**Table of densities of states near the Fermi level, crystals of space group P2_1/m that contain silicon**

Calculation setup: r2SCAN, code GPAW. The table gives densities of states near the Fermi level for 6 crystals of space group P2_1/m that contain silicon. Geometries come from an earlier relaxation with PBEsol. The mean atomic mass is not a calculated result. It follows directly from the formula.

| crystal | DOS within 0.2 eV of the Fermi level (states/eV per atom) | mean atomic mass (u) |
|---|---|---|
| CoNiSiGe | 0.33 | 54.6 |
| NiPdSi2 | 0.29 | 55.3 |
| ZrTiSi2 | 0.26 | 48.8 |
| HfTiSi2 | 0.24 | 70.6 |
| PdPtSiGe | 0.24 | 100.6 |
| Pt2SiGe | 0.23 | 122.7 |

There is an inverse tendency between density of states near the Fermi level and mean atomic mass. Where the density of states near the Fermi level is higher, the mean atomic mass is mostly lower. The tendency breaks for CoNiSiGe and ZrTiSi2. Although the density of states near the Fermi level of CoNiSiGe (0.33 states/eV per atom) is higher than that of ZrTiSi2 (0.26 states/eV per atom), the mean atomic mass of CoNiSiGe (54.6 u) is higher than that of ZrTiSi2 (48.8 u). Of all entries, CoNiSiGe has the highest density of states near the Fermi level, at 0.33 states/eV per atom. Pt2SiGe has the lowest, at 0.23 states/eV per atom.